Computed net spin moments per atom of selected crystals of three elements

In the table, calculated values of the net spin moments per atom are given for 7 crystals of three elements. The calculations were performed with VASP at the r2SCAN+rVV10 level. Prior to these calculations, the structures were relaxed with rev-vdW-DF2. Unlike the other quantities, the mean atomic mass follows from the composition alone and was not obtained from the calculations.

| crystal | mean atomic mass (u) | net moment per atom (μB) |
|---|---|---|
| MnAsTe3 (C2/m) | 102.5 | 0.000 |
| NiH2O2 (P-3m1) | 18.5 | 0.400 |
| HfReTe4 (P3m1) | 145.8 | 0.296 |
| MnBiTe3 (C2/m) | 129.3 | 0.000 |
| VCrTe4 (P-6m2) | 102.2 | 0.511 |
| ReWS4 (P-6m2) | 83.0 | 0.160 |
| MnBiO3 (C2/m) | 62.4 | 0.000 |

Although MnAsTe3 and VCrTe4 have almost equal mean atomic masses (102.5 u and 102.2 u), a clear difference in the net spin moment per atom is found, with 0.000 μB against 0.511 μB. The mean atomic mass and the net spin moment per atom appear to be unrelated within this set. For the 3 entries that contain manganese, the net spin moment per atom averages 0.000 μB. The remaining entries average 0.342 μB.